Lattice parameter a, bulk modulus, shear modulus and density for crystals of space group P-1 that contain silicon

The lattice parameter a, bulk modulus, shear modulus and density below were calculated for 16 crystals of space group P-1 that contain silicon with MACE-MPA-0, using MACE.

| crystal | a (Å) | bulk modulus (GPa) | shear modulus (GPa) | density (g/cm³) |
|---|---|---|---|---|
| Cs2Na2SiO4 | 6.1347 | 31 | 9.3 | 3.8 |
| Y4Al2Si4SnPb | 5.5399 | 70 | 38.0 | 5.4 |
| NiPd2PtSi4 | 5.4837 | 159 | 63.8 | 8.4 |
| HfSiSn2O8 | 4.9669 | 232 | 110.1 | 7.6 |
| Zr2SiSnO8 | 4.7856 | 197 | 98.7 | 5.4 |
| TiSiSn2O8 | 4.6874 | 199 | 110.7 | 5.6 |
| ZrSiGeSnO8 | 4.6655 | 189 | 104.5 | 5.6 |
| SiGeSn2O8 | 4.6507 | 199 | 114.0 | 6.1 |
| HfSi2SnO8 | 4.5762 | 220 | 126.0 | 6.6 |
| TiW2MoSi8 | 4.5572 | 239 | 167.0 | 7.5 |
| HfSiGe2O8 | 4.5103 | 217 | 128.1 | 6.7 |
| Cr2WMoSi8 | 4.4890 | 231 | 164.3 | 6.5 |
| ZrSi2GeO8 | 4.4799 | 226 | 134.3 | 5.0 |
| Si2GeSnO8 | 4.4778 | 233 | 145.6 | 5.5 |
| HfSi2GeO8 | 4.4417 | 240 | 144.0 | 6.4 |
| TiSi2GeO8 | 4.3901 | 241 | 157.2 | 4.7 |

The largest lattice parameter a belongs to Cs2Na2SiO4 (6.1347 Å), the smallest to TiSi2GeO8 (4.3901 Å). By and large, the crystals with the higher shear modulus are those with the smaller lattice parameter a. Against this tendency, the shear modulus of TiW2MoSi8 exceeds that of HfSi2GeO8 (167.0 GPa against 144.0 GPa), while its lattice parameter a is larger: 4.5572 Å against 4.4417 Å.

These calculations do not show whether all of these crystals can be made. Some exist only on paper.